# Films with (11-20) faces: surface energy, mean nearest-neighbour distance and minimum direct gap from calculation

For 8 films with (11-20) faces, the surface energy, mean nearest-neighbour distance and minimum direct gap were computed with r2SCAN+D3(BJ)-ATM in the unnamed plane-wave code, and the results appear in the table.

```
crystal          crystal structure    film  surface energy (J/m²)  mean nearest-neighbour distance (Å)  minimum direct gap (eV)
SrTa2O6(11-20)               P-31m  10.6 Å                  1.136                                1.973                      4.7
MgSnO3(11-20)                  R-3  10.7 Å                  1.918                                2.006                      2.0
Ga2SbP(11-20)                  R3m   4.1 Å                  0.556                                2.371                      1.9
ScInN2(11-20)                 P3m1   8.9 Å                  1.776                                2.072                      1.6
KBrO3(11-20)                   R3m  14.8 Å                  0.271                                1.888                      4.4
Ga2SbAs(11-20)                P3m1   8.4 Å                  0.578                                2.474                      1.5
CsCd4P3(11-20)                R-3m   6.5 Å                  0.604                                2.690                      0.4
AlInSbAs(11-20)               P3m1  19.7 Å                  0.631                                2.542                      0.9
```

Among these crystals, SrTa2O6(11-20) had the largest minimum direct gap, at 4.7 eV, and CsCd4P3(11-20) the smallest, at 0.4 eV. The minimum direct gap and the mean nearest-neighbour distance tended to move in opposite directions in this table. One exception was SrTa2O6(11-20) compared with KBrO3(11-20). Its minimum direct gap was larger, at 4.7 eV versus 4.4 eV, but its mean nearest-neighbour distance, at 1.973 Å, was larger than the 1.888 Å of KBrO3(11-20). The mean minimum direct gap was 3.7 eV for the 3 crystals that contain oxygen and 1.3 eV for the remainder.